## Crystals of space group R-3m and their computed net spin moments per atom

I calculated the net spin moments per atom of 8 crystals of space group R-3m with PBE, using VASP, and put the results in the table below. The mean atomic mass column comes straight from the chemical formula, not from the calculations.

| crystal | net moment per atom (μB) | mean atomic mass (u) |
|---|---|---|
| FeCo | 2.1 | 57 |
| Mn6NiGe4 | 1.3 | 62 |
| Y2Mn6Fe11 | 1.1 | 59 |
| Ni3Pt | 0.6 | 93 |
| YCo12B6 | 0.4 | 45 |
| La4VAl15 | 0.1 | 51 |
| Sr3Al7Fe2 | 0.0 | 47 |
| CoO | 0.0 | 37 |

In general, the net spin moment per atom and the mean atomic mass go up together here. Where the net spin moment per atom is larger, the mean atomic mass tends to be higher too. I'd point to FeCo and Ni3Pt as one exception. The net spin moment per atom is 2.1 μB for FeCo and 0.6 μB for Ni3Pt, while the mean atomic mass is 57 u for FeCo and 93 u for Ni3Pt, so the mean atomic mass of FeCo is lower despite its larger net spin moment per atom.